# Results for crystals that contain niobium: elastic constant C11, formation energy and elastic constant C33

Below are 10 crystals that contain niobium. Their elastic constant C11, formation energy and elastic constant C33 come from MACE-MPA-0 calculations run in MACE 0.3.16. Calculations of this kind do not show whether all of these crystals can be made. Some of them exist only on paper.

| crystal | structure | C11 (GPa) | formation energy (eV/atom) | C33 (GPa) |
|---|---|---|---|---|
| ZrHfNbN3 | I4mm | 454.18 | -1.53 | 453 |
| HfTaNb2C3 | R3m | 451.91 | -0.64 | 359 |
| NbO2 | I4_1/a | 319.83 | -2.61 | 327 |
| TiTaNbC3 | I4mm | 591.57 | -0.73 | 668 |
| Ba2NbGaO6 | P4/mmm | 259.25 | -2.71 | 181 |
| Ta3Nb3CN2 | P3m1 | 413.01 | -0.75 | 471 |
| TiTaNb2 | P4mm | 173.41 | 0.04 | 148 |
| TiTa2NbCo8 | R3m | 325.54 | -0.23 | 335 |
| Nb2AsP | P-6m2 | 269.43 | -0.85 | 442 |
| Nb2FeRu | P4/mmm | 237.53 | -0.14 | 242 |

Of the crystals in the table, TiTaNbC3 has the highest elastic constant C11, 591.57 GPa, and TiTaNb2 the lowest, 173.41 GPa. Sorting by elastic constant C11 roughly sorts by elastic constant C33 as well, in the same direction. TiTa2NbCo8 and Nb2AsP go the other way. Although the elastic constant C11 of TiTa2NbCo8 is higher (325.54 GPa versus 269.43 GPa), its elastic constant C33 of 335 GPa is lower than the 442 GPa found for Nb2AsP. Taking only the 3 crystals that contain carbon, the mean elastic constant C11 comes to 485.50 GPa, against 291.31 GPa for the remaining ones.